A table of mean nearest-neighbour distance and density for crystals that contain rhodium

This table lists the mean nearest-neighbour distance and density of 11 crystals that contain rhodium. The values were calculated with PBEsol in VASP 6.6.1. The mean atomic mass depends only on the chemical formula. It is therefore not a calculated property.

| crystal | structure | mean nearest-neighbour distance (Å) | density (g/cm³) | mean atomic mass (u) |
|---|---|---|---|---|
| YRh2 | cubic Laves | 2.782 | 9.503 | 98.24 |
| Rh3Mo7 | P3m1 | 2.686 | 10.921 | 98.04 |
| YRh3C | Pm-3m | 2.232 | 9.715 | 81.93 |
| CoRh | WC type | 2.561 | 10.948 | 80.92 |
| NbCo2Rh | P4/mmm | 2.596 | 10.446 | 78.42 |
| TiRh | P4/mmm | 2.671 | 8.688 | 75.39 |
| ScRh3C | Pm-3m | 2.191 | 9.166 | 73.14 |
| Al3Ni2Rh | P4/mmm | 2.502 | 6.812 | 50.21 |
| Al12NiAgRh2 | I4/mmm | 2.666 | 4.820 | 43.51 |
| MgRh4O8 | R3m | 1.975 | 6.176 | 43.38 |
| Li4RhH4 | I4/m | 1.803 | 2.870 | 14.97 |

The density ranges from 2.870 g/cm³ for Li4RhH4 to 10.948 g/cm³ for CoRh. The columns for mean atomic mass and density show a trend. The density mostly increases as the mean atomic mass increases.

The trend does not hold for YRh2 and CoRh. YRh2 has a mean atomic mass of 98.24 u, while CoRh has 80.92 u. However, YRh2 has a density of 9.503 g/cm³, which is lower than the 10.948 g/cm³ of CoRh. Why is YRh2 less dense than CoRh, even with its heavier atoms? The answer lies in the volume per atom. In YRh2 it is 17.17 Å³. In CoRh it is 12.27 Å³. The larger volume outweighs the extra mass.